### Gallium vacancies: defect formation energy, maximum shift of a host atom and outward shift of the neighbours

Here are 10 gallium vacancies. Their defect formation energy, maximum shift of a host atom and outward shift of the neighbours were calculated with PBEsol in the unnamed plane-wave code.

| crystal | crystal structure | defect | defect formation energy (eV) | max. shift of a host atom (Å) | mean outward shift of neighbours (Å) |
|---|---|---|---|---|---|
| LaMgGa | P-62m | Ga vacancy (next to 6 La and 3 Mg), cell of 26 atoms | 2.3 | 0.06 | 0.025 |
| Ti5Ga4 | P6_3/mcm | Ga vacancy (8-fold site), cell of 35 atoms | 1.2 | 0.15 | -0.112 |
| AlGaO3 | R-3 | Ga vacancy, cell of 39 atoms | 9.2 | 0.18 | 0.134 |
| Al4Ga3P7 | R3m | Ga vacancy (site 2 of 3), cell of 41 atoms | 4.5 | 0.24 | -0.204 |
| Ga2SbAs | R3m | Ga vacancy (next to 4 As), cell of 31 atoms | 2.8 | 0.31 | -0.194 |
| AlGa4As4P | Cm | Ga vacancy (site 4 of 4), cell of 29 atoms | 3.8 | 0.33 | -0.214 |
| GaInAsN | R3m | Ga vacancy, cell of 27 atoms | 2.5 | 0.48 | 0.040 |
| GaP | R-3m | Ga vacancy, cell of 27 atoms | 2.9 | 0.51 | -0.028 |
| AlGa3P2N2 | Cm | Ga vacancy (next to 2 N), cell of 31 atoms | 3.3 | 0.58 | 0.283 |
| AlGaSbP | R3m | Ga vacancy, −2.25% biaxial strain in the (0001) plane, cell of 27 atoms | 2.1 | 0.73 | -0.258 |

The defect formation energy ranges from 1.2 eV for the Ga vacancy in Ti5Ga4 to 9.2 eV for the Ga vacancy in AlGaO3. The defect formation energy says little about the outward shift of the neighbours here. The 5 crystals that contain aluminium have a mean defect formation energy of 4.6 eV, the others 2.3 eV. Defect energies here are for neutral defects, with atoms exchanged with the pure elements.